We calculated maximum shift of a host atom and outward shift of the neighbours for 12 oxygen vacancies with MACE-MPA-0+D3(BJ), using MACE 0.3.16, and put the results in the table below.

| crystal | crystal structure | defect | max. shift of a host atom (Å) | mean outward shift of neighbours (Å) |
|---|---|---|---|---|
| ZrGeO4 | I4_1/a | O vacancy, cell of 23 atoms | 0.32 | -0.32 |
| B2O3 | P3_121 | O vacancy (site 2 of 2), cell of 44 atoms | 0.36 | -0.28 |
| SbPO4 | P2_1/m | O vacancy (site 3 of 3), cell of 23 atoms | 0.42 | -0.24 |
| MgZn4O5 | R3m | O vacancy (site 4 of 5), cell of 29 atoms | 0.33 | -0.24 |
| Rb3CuO2 | P2_1/c | O vacancy (6-fold site), cell of 23 atoms | 0.20 | -0.17 |
| Al5HO8 | P6_3mc | O vacancy (site 4 of 4), cell of 27 atoms | 0.32 | -0.11 |
| Al4SiO8 | C2/m | O vacancy (next to 4 Al), cell of 25 atoms | 0.37 | -0.06 |
| YInO3 | R32 | O vacancy (site 2 of 2), cell of 29 atoms | 0.21 | -0.04 |
| LaTaO4 | P2_1/c | O vacancy (site 3 of 4), cell of 23 atoms | 0.16 | 0.01 |
| ThO2 | Pnma | O vacancy (3-fold site), cell of 23 atoms | 0.10 | 0.06 |
| YNbO4 | P2_1 | O vacancy (site 4 of 4), cell of 23 atoms | 0.21 | 0.07 |
| Ba2TaGaO6 | P4/mmm | O vacancy (next to 1 Ga and 1 Ta), cell of 29 atoms | 0.08 | 0.07 |

Of all the crystals listed, the O vacancy in SbPO4 comes out with the largest maximum shift of a host atom, 0.42 Å, while the O vacancy in Ba2TaGaO6 has the smallest, 0.08 Å. Outward shift of the neighbours and maximum shift of a host atom mostly pull in opposite directions in this table. The O vacancy in Al4SiO8 and the O vacancy in ZrGeO4 don't follow the trend. The outward shift of the neighbours of the O vacancy in Al4SiO8 is -0.06 Å, that of the O vacancy in ZrGeO4 -0.32 Å, yet the O vacancy in Al4SiO8 has the larger maximum shift of a host atom: 0.37 Å against 0.32 Å.